# Point defects in crystals that contain lead: maximum gap near the Fermi level and maximum atomic spin moment

So far, 10 point defects in crystals that contain lead have been calculated with PBE in VASP, and their maximum gap near the Fermi level and maximum atomic spin moment are listed in the table. These results rest on structures relaxed earlier with PBEsol.

\begin{tabular}{lrrrr}
\hline
crystal & crystal structure & defect & max. gap near the Fermi level (eV) & max. spin moment of an atom (μB) \\
\hline
PbF2 & R-3m & 25\% Bi, −3\% biaxial strain in the (111) plane & 3.419 & 0.4 \\
Si3PbO8 & C2 & F interstitial, cell of 25 atoms & 3.349 & 0.5 \\
HfPbO3 & Pbam & Pb vacancy (8-fold site), cell of 39 atoms & 3.017 & 0.0 \\
Al2PbS4 & Cccm & H interstitial, cell of 29 atoms & 1.790 & 0.2 \\
PbBrF & P4/nmm & Te-doped, cell of 24 atoms & 1.659 & 0.4 \\
ZrPbS2F2 & – & Zr-on-Pb antisite, sheet, cell of 24 atoms & 1.512 & 0.8 \\
ScTaPb2O6 & Amm2 & In-doped, cell of 40 atoms & 1.117 & 0.4 \\
PbTiO3 & Pmm2 & P-doped, +0.75\% biaxial strain in the (100) plane, cell of 30 atoms & 0.831 & 0.2 \\
Li4PbSe2I2 & P4/mmm & Pb-on-Se antisite, cell of 36 atoms & 0.477 & 0.9 \\
GePbC2 & P-4m2 & H interstitial, cell of 33 atoms & 0.293 & 0.2 \\
\hline
\end{tabular}

As far as this table goes, knowing the maximum atomic spin moment says little about the maximum gap near the Fermi level. Among these crystals, PbF2 with 25% Bi has the largest maximum gap near the Fermi level (3.419 eV) and the H interstitial in GePbC2 the smallest (0.293 eV).